Comparing films with (11-20) faces that contain selenium by ionisation energy, band gap and electron affinity

Here we look at 10 films with (11-20) faces that contain selenium. For each one, the table gives the ionisation energy, band gap and electron affinity as calculated with WC using GPAW. As a preparation step, all crystal structures were relaxed with r2SCAN.

| crystal | crystal structure | film | ionisation energy (eV) | band gap (eV) | electron affinity (eV) |
|---|---|---|---|---|---|
| Ca2TeSe(11-20) | R3m | 9.5 Å | 5.16 | 2.40 | 2.8 |
| MgPbSe2(11-20) | R-3m | 4.1 Å | 5.30 | 2.21 | 3.1 |
| Zn2BeSeS2(11-20) | P3m1 | 7.5 Å | 5.98 | 2.66 | 3.3 |
| Sn3Te2Se(11-20) | P-3m1 | 4.4 Å | 4.61 | 1.02 | 3.6 |
| MgZnSeS(11-20) | P3m1 | 10.0 Å | 6.04 | 2.42 | 3.6 |
| ZnCdSe2(11-20) | R3m | 6.2 Å | 5.69 | 1.69 | 4.0 |
| MgHgTeSe(11-20) | R3m | 8.9 Å | 5.51 | 1.47 | 4.0 |
| ZnCdTeSe(11-20) | R3m | 8.6 Å | 5.49 | 1.44 | 4.1 |
| GeSnTeSe(11-20) | R3m | 8.4 Å | 4.80 | 0.74 | 4.1 |
| ZnHgSeS(11-20) | P3m1 | 8.1 Å | 5.86 | 1.40 | 4.5 |

A quick scan shows that the electron affinity ranges from 2.8 eV for Ca2TeSe(11-20) up to 4.5 eV for ZnHgSeS(11-20). As a general pattern, the band gap tends to be smaller where the electron affinity is larger. Some crystals may not follow it. Exceptions do occur, such as Zn2BeSeS2(11-20) compared with Ca2TeSe(11-20). With 3.3 eV against 2.8 eV, Zn2BeSeS2(11-20) has the larger electron affinity, but its band gap (2.66 eV) is larger than that of Ca2TeSe(11-20) (2.40 eV).